# Maximum gap near the Fermi level and maximum atomic spin moment of arsenic-doped crystals that contain oxygen

The maximum gap near the Fermi level and maximum atomic spin moment of 9 arsenic-doped crystals that contain oxygen are shown below. They were computed with VASP at the HSE06 level. Structure relaxation was done earlier, with r2SCAN.

| crystal | crystal structure | defect | max. gap near the Fermi level (eV) | max. spin moment of an atom (μB) |
|---|---|---|---|---|
| CaO | rock salt | As-doped, cell of 32 atoms | 3.252 | 0.4 |
| SrO | rock salt | As-doped, cell of 32 atoms | 2.874 | 0.4 |
| Ni2SiO4 | spinel | As-doped, cell of 56 atoms | 1.981 | 1.7 |
| BiFeO3 | R3c | As-doped, cell of 40 atoms | 1.891 | 4.1 |
| SrCaO2 | R-3m | As-doped, cell of 28 atoms | 1.828 | 0.4 |
| AlCuO2 | P6_3/mmc | As-doped, cell of 32 atoms | 1.142 | 0.2 |
| La3SO3 | R-3 | As-doped, cell of 28 atoms | 0.787 | 0.0 |
| GaInO3 | P6_3/mmc | As-doped, cell of 30 atoms | 0.758 | 0.3 |
| Sr3SiO | Pnma | As-doped, cell of 40 atoms | 0.546 | 0.0 |

Most crystals with a larger maximum gap near the Fermi level also show a larger maximum atomic spin moment. As-doped CaO goes against this tendency when set beside As-doped BiFeO3. Its maximum gap near the Fermi level is larger (3.252 eV against 1.891 eV). Its maximum atomic spin moment is smaller (0.4 μB against 4.1 μB).